## Calculated maximum shift of a host atom and defect formation energy of gallium interstitials

This table contains 11 gallium interstitials. Their maximum shift of a host atom and defect formation energy were not taken from experiment but calculated with MACE-MPA-0 in MACE 0.3.16.

```
crystal      crystal structure                             defect  max. shift of a host atom (Å)  defect formation energy (eV)
Ga3In2As5                 Imm2  Ga interstitial, cell of 31 atoms                            0.3                           1.8
GaInAs2                     Pm  Ga interstitial, cell of 33 atoms                            0.1                           1.4
AlGa5P6                     Pm  Ga interstitial, cell of 25 atoms                            0.1                           3.0
Nb4GaSe8                 F-43m  Ga interstitial, cell of 27 atoms                            0.3                           1.4
Al2GaAs3                  P3m1  Ga interstitial, cell of 25 atoms                            0.2                           2.1
AlGa2P3                   P3m1  Ga interstitial, cell of 37 atoms                            0.1                           2.0
Al2GaSb2As                  Cm  Ga interstitial, cell of 25 atoms                            0.1                           1.3
Ga3As2P                   P3m1  Ga interstitial, cell of 25 atoms                            2.4                           2.3
GaIn5N6                   P3m1  Ga interstitial, cell of 37 atoms                            1.3                           2.6
Ga3InSb2As2                 Pm  Ga interstitial, cell of 33 atoms                            0.3                           1.2
LiGaS2                     R3m  Ga interstitial, cell of 29 atoms                            0.6                           1.0
```

Of all entries, the Ga interstitial in AlGa5P6 has the highest defect formation energy, at 3.0 eV, and the Ga interstitial in LiGaS2 the lowest, at 1.0 eV. No clear relation between the defect formation energy and the maximum shift of a host atom is seen in this table. Of the crystals listed, 3 contain phosphorus. Their mean defect formation energy is 2.4 eV, against 1.6 eV for the remaining entries. Defects are modelled as neutral. The atoms added or removed are exchanged with the pure elements in the energies given.